## Computed values of elastic constant C44, elastic constant C12, maximum zone-centre phonon frequency without LO shift and Young's modulus: crystals of three elements

Calculations with PET-OMAD-S in UPET gave the elastic constant C44, elastic constant C12, maximum zone-centre phonon frequency without LO shift and Young's modulus shown here for 17 crystals of three elements.

| crystal | structure | C44 (GPa) | C12 (GPa) | max. phonon at Γ, no LO shift (cm⁻¹) | Young's modulus (GPa) |
|---|---|---|---|---|---|
| Tl2CdTe4 | I-4 | 19 | 18.8 | 152.78 | 34.59 |
| GaPt6As | P4/mmm | 56 | 196.8 | 181.94 | 142.05 |
| CaAuAs | half-Heusler | 16 | 57.2 | 209.49 | 43.88 |
| ZnCuSe2 | R3m | 14 | 57.3 | 215.43 | 44.37 |
| Ga2CdTe4 | I-4 | 26 | 18.1 | 216.28 | 44.20 |
| Na2LiPb | F-43m | 14 | 16.6 | 216.45 | 18.31 |
| LaY4Mg5 | P4/mmm | 37 | 34.1 | 221.84 | 47.06 |
| TlBiS2 | R-3m | 29 | 23.9 | 232.83 | 55.84 |
| Cu2AgIr | P3m1 | 45 | 167.8 | 244.62 | 171.10 |
| Ga2HgSe4 | I-4 | 28 | 22.8 | 250.38 | 49.10 |
| AlIn2Sb3 | P3m1 | 21 | 29.1 | 307.11 | 60.69 |
| PtMo6Si | Pm-3 | 111 | 143.0 | 317.90 | 341.57 |
| Al2NiRu | Heusler | 119 | 143.8 | 342.99 | 232.45 |
| Si5Ge4Sn | R3m | 32 | 46.6 | 475.19 | 94.51 |
| Sc4GaN5 | R-3m | 99 | 105.7 | 660.65 | 298.82 |
| HfTaC2 | P-6m2 | 162 | 139.2 | 709.90 | 390.82 |
| Ca2ZnH6 | I4/mmm | 38 | 3.5 | 1391.09 | 85.87 |

Of all entries, HfTaC2 has the highest Young's modulus, 390.82 GPa, and Na2LiPb the lowest Young's modulus, 18.31 GPa. Where the elastic constant C44 is higher, the Young's modulus is mostly higher as well. An exception is LaY4Mg5: its elastic constant C44 is higher than that of AlIn2Sb3 (37 GPa against 21 GPa), but its Young's modulus is lower (47.06 GPa against 60.69 GPa). Tl2CdTe4 and ZnCuSe2 also depart from the tendency. Tl2CdTe4 has the higher elastic constant C44 (19 GPa vs. 14 GPa) but the lower Young's modulus (34.59 GPa vs. 44.37 GPa).